We calculated the mean nearest-neighbour distance and layer spacing for 6 sheets that contain oxygen using optB88-vdW in SIESTA, and the results are gathered in the table.

| crystal | form | mean nearest-neighbour distance (Å) | layer spacing (Å) |
|---|---|---|---|
| MoO3 | 2 layers | 1.79 | 7.055 |
| GaInO2 | turned 180°, O over In | 2.09 | 5.883 |
| SnO2 | 2 layers | 2.14 | 4.507 |
| FeClO | 2 layers | 2.08 | 7.833 |
| FeCoO4 | 2 layers | 1.88 | 4.350 |
| SnO | 2 layers | 2.19 | 6.073 |

The largest mean nearest-neighbour distance in the table belongs to SnO, at 2.19 Å. At the other end, MoO3 has the smallest mean nearest-neighbour distance, at 1.79 Å. Within this table, the mean nearest-neighbour distance and the layer spacing look unrelated. GaInO2 and FeClO have nearly the same mean nearest-neighbour distance (2.09 Å and 2.08 Å), but their layer spacings differ clearly: 5.883 Å against 7.833 Å.